# Crystals of space group Pmm2: density and volume per atom

The workflow computed density and volume per atom for 9 crystals of space group Pmm2. It used PET-OMat-S as the method and UPET as the program. The results are collected in the following table. The mean atomic mass is not a calculated result. It follows directly from the chemical formula.

| crystal | density (g/cm³) | mean atomic mass (u) | volume per atom (Å³) |
|---|---|---|---|
| Sr2HfTiO6 | 6.17 | 50 | 13.384 |
| AlIn3SbN3 | 6.01 | 67 | 18.480 |
| AlGaInAs3 | 4.72 | 73 | 25.557 |
| AlGaInSb3 | 4.96 | 96 | 32.173 |
| Ta3Nb3C2N4 | 11.11 | 75 | 11.226 |
| AlGaInP3 | 3.73 | 51 | 22.601 |
| Co2NiIr | 12.84 | 92 | 11.922 |
| Al5NiCu2 | 4.76 | 40 | 13.971 |
| RbLuTeSe | 4.35 | 117 | 44.571 |

Sorting by volume per atom gives a rough picture of the density. Crystals with a larger volume per atom mostly have a lower density. AlGaInSb3 and AlGaInP3 are an example of an exception. Although the volume per atom of AlGaInSb3 is larger, at 32.173 Å³ against 22.601 Å³, its density is higher, at 4.96 g/cm³ against 3.73 g/cm³.

Heavier atoms explain why AlGaInSb3 is denser than AlGaInP3. The mean atomic mass is 96 u for AlGaInSb3 and 51 u for AlGaInP3. This outweighs the larger volume per atom of AlGaInSb3. The series AlGaInP3 22.601 Å³, AlGaInAs3 25.557 Å³, AlGaInSb3 32.173 Å³ replaces one element by the next one down its group. Each step raises the volume per atom. Of all crystals in the table, RbLuTeSe has the largest volume per atom, with 44.571 Å³. Ta3Nb3C2N4 has the smallest, with 11.226 Å³.